Below are the surface energy, band gap, mean nearest-neighbour distance and ionisation energy of 9 films with (010) faces. The values are results of PBE+D3 calculations carried out with CP2K.

| crystal | crystal structure | film | surface energy (J/m²) | band gap (eV) | mean nearest-neighbour distance (Å) | ionisation energy (eV) |
|---|---|---|---|---|---|---|
| SiGeO4(010) | Pc | 10.2 Å | 1.5 | 3.307 | 1.65 | 8.0 |
| GeSnO4(010) | Cmmm | 13.3 Å | 1.2 | 0.648 | 1.96 | 7.4 |
| SrCO3(010) | Pnma | 10.3 Å | 1.0 | 3.611 | 1.54 | 6.0 |
| CaMgF4(010) | Cmmm | 3.6 Å | 0.8 | 3.683 | 2.11 | 6.8 |
| GaIn2Sb3(010) | Imm2 | 13.5 Å | 0.5 | 0.259 | 2.76 | 4.4 |
| In3Sb2As(010) | Imm2 | 13.8 Å | 0.5 | 0.274 | 2.74 | 4.5 |
| Li2AgBr3(010) | C2/m | 12.0 Å | 0.4 | 2.433 | 2.65 | 5.9 |
| Hg3SeS2(010) | Cm | 6.3 Å | 0.4 | 0.855 | 2.56 | 5.5 |
| ZnHg2Te3(010) | Imm2 | 6.9 Å | 0.3 | 1.185 | 2.73 | 5.0 |

The largest band gap in the table is that of CaMgF4(010), 3.683 eV, and the smallest is that of GaIn2Sb3(010), 0.259 eV. A larger band gap usually goes together with a smaller mean nearest-neighbour distance in this table. The trend is broken by Li2AgBr3(010) and GeSnO4(010). With 2.433 eV, Li2AgBr3(010) has a larger band gap than GeSnO4(010) with 0.648 eV, but the mean nearest-neighbour distance of Li2AgBr3(010) (2.65 Å) is larger than that of GeSnO4(010) (1.96 Å).